Calculated maximum zone-centre phonon frequency without LO shift, elastic constant C44, density of states near the Fermi level and basal-plane thermal expansion coefficient at 300 K for crystals of space group P-6m2

The table lists maximum zone-centre phonon frequency without LO shift, elastic constant C44, density of states near the Fermi level and basal-plane thermal expansion coefficient at 300 K for 8 crystals of space group P-6m2, calculated with PBEsol in VASP.

| crystal | max. phonon at Γ, no LO shift (cm⁻¹) | C44 (GPa) | DOS within 0.2 eV of the Fermi level (states/eV per atom) | basal-plane thermal expansion coefficient at 300 K (×10⁻⁶/K) |
|---|---|---|---|---|
| ZrMoC2 | 721.3 | 116.3 | 0.200 | 5 |
| NiIrRu2 | 263.9 | 111.8 | 1.040 | 6 |
| NiRu3 | 284.5 | 128.7 | 0.953 | 6 |
| NiRh3 | 271.6 | 77.8 | 1.825 | 8 |
| NiRu2Mo | 249.2 | 112.8 | 1.314 | 8 |
| Al2CuIr | 351.6 | 68.5 | 0.552 | 12 |
| BaAgAs | 172.6 | 23.7 | 0.116 | 12 |
| Al2NiCu | 350.7 | 81.5 | 0.382 | 17 |

The basal-plane thermal expansion coefficient at 300 K is largest for Al2NiCu, at 17 ×10⁻⁶/K, and smallest for ZrMoC2, at 5 ×10⁻⁶/K. Crystals with a larger basal-plane thermal expansion coefficient at 300 K mostly have a lower elastic constant C44. One exception is Al2NiCu compared with Al2CuIr: its basal-plane thermal expansion coefficient at 300 K is larger (17 ×10⁻⁶/K against 12 ×10⁻⁶/K), but its elastic constant C44 is higher (81.5 GPa against 68.5 GPa). Separating the 3 crystals that contain ruthenium gives a mean basal-plane thermal expansion coefficient at 300 K of 7 ×10⁻⁶/K for them and 11 ×10⁻⁶/K for the rest.